### Crystals of space group I-4m2 that contain selenium: density, volume per atom, maximum zone-centre phonon frequency without LO shift and band gap

Listed below are 8 crystals of space group I-4m2 that contain selenium with their density, volume per atom, maximum zone-centre phonon frequency without LO shift and band gap, as obtained from PBEsol calculations in GPAW 26.7.0.

| crystal | density (g/cm³) | volume per atom (Å³) | max. phonon at Γ, no LO shift (cm⁻¹) | band gap (eV) |
|---|---|---|---|---|
| ZnHg2Se3 | 7.3 | 26.621 | 199.99 | 0.00 |
| Hg2PbSeS2 | 7.0 | 29.596 | 243.67 | 0.50 |
| Cd2HgSe3 | 6.5 | 28.373 | 182.47 | 0.00 |
| ZrHfSe4 | 6.4 | 25.302 | 205.60 | 0.00 |
| MgHg2SeS2 | 6.2 | 25.572 | 341.11 | 0.26 |
| Y2TeSe2 | 4.7 | 32.825 | 226.57 | 0.42 |
| MgZn2SeS2 | 3.9 | 21.338 | 363.57 | 1.94 |
| Mg3SeS2 | 2.5 | 23.692 | 367.24 | 2.86 |

Crystals with a larger band gap tend to have a higher maximum zone-centre phonon frequency without LO shift as well. Against this tendency, the maximum zone-centre phonon frequency without LO shift of Hg2PbSeS2 (243.67 cm⁻¹) is lower than that of MgHg2SeS2 (341.11 cm⁻¹), even though the band gap of Hg2PbSeS2 (0.50 eV) is larger than that of MgHg2SeS2 (0.26 eV). Averaged over the 3 crystals that contain magnesium, the band gap is 1.69 eV. For the other crystals the average is 0.18 eV.